# Crystals of three elements: maximum zone-centre phonon frequency without LO shift, longitudinal speed of sound and minimum optical phonon frequency

Below are calculated values of maximum zone-centre phonon frequency without LO shift, longitudinal speed of sound and minimum optical phonon frequency for 9 crystals of three elements. The calculations used PET-OMAD-S in UPET 0.3.1. The mean atomic mass needs no calculation. The formula fixes it.

<table>
<tr><th>crystal</th><th>structure</th><th>max. phonon at Γ, no LO shift (cm⁻¹)</th><th>longitudinal speed of sound (km/s)</th><th>mean atomic mass (u)</th><th>min. optical phonon at Γ (cm⁻¹)</th></tr>
<tr><td>BaIr2P2</td><td>I4/mmm</td><td>407.14</td><td>4.155</td><td>116.74</td><td>81.52</td></tr>
<tr><td>Zn4HgTe5</td><td>R3m</td><td>196.27</td><td>3.397</td><td>110.01</td><td>19.83</td></tr>
<tr><td>GaInSb2</td><td>P-4m2</td><td>198.89</td><td>3.596</td><td>107.02</td><td>44.15</td></tr>
<tr><td>TlCu2Se2</td><td>I4/mmm</td><td>194.82</td><td>2.890</td><td>97.88</td><td>37.95</td></tr>
<tr><td>ZrHfN2</td><td>Pmmn</td><td>638.61</td><td>6.379</td><td>74.43</td><td>132.01</td></tr>
<tr><td>In2CS</td><td>P3m1</td><td>521.75</td><td>4.518</td><td>68.43</td><td>66.87</td></tr>
<tr><td>Sc2CS</td><td>P3m1</td><td>646.56</td><td>6.009</td><td>33.50</td><td>79.82</td></tr>
<tr><td>K2Na3Cl5</td><td>I4/mmm</td><td>228.50</td><td>4.173</td><td>32.44</td><td>39.88</td></tr>
<tr><td>Si7GeC8</td><td>P3m1</td><td>892.28</td><td>10.997</td><td>22.83</td><td>92.68</td></tr>
</table>

Sorting by maximum zone-centre phonon frequency without LO shift roughly sorts by minimum optical phonon frequency in the same direction. The match is not exact. Zn4HgTe5 and TlCu2Se2 do not fit the tendency. The maximum zone-centre phonon frequency without LO shift is 196.27 cm⁻¹ for Zn4HgTe5 and 194.82 cm⁻¹ for TlCu2Se2. The minimum optical phonon frequency is 19.83 cm⁻¹ for Zn4HgTe5 and 37.95 cm⁻¹ for TlCu2Se2, so the minimum optical phonon frequency of Zn4HgTe5 is lower. ZrHfN2 and Sc2CS match closely in maximum zone-centre phonon frequency without LO shift (638.61 cm⁻¹, 646.56 cm⁻¹). Their minimum optical phonon frequency values of 132.01 cm⁻¹ and 79.82 cm⁻¹ do not. The minimum optical phonon frequency is highest for ZrHfN2, with 132.01 cm⁻¹. It is lowest for Zn4HgTe5, with 19.83 cm⁻¹.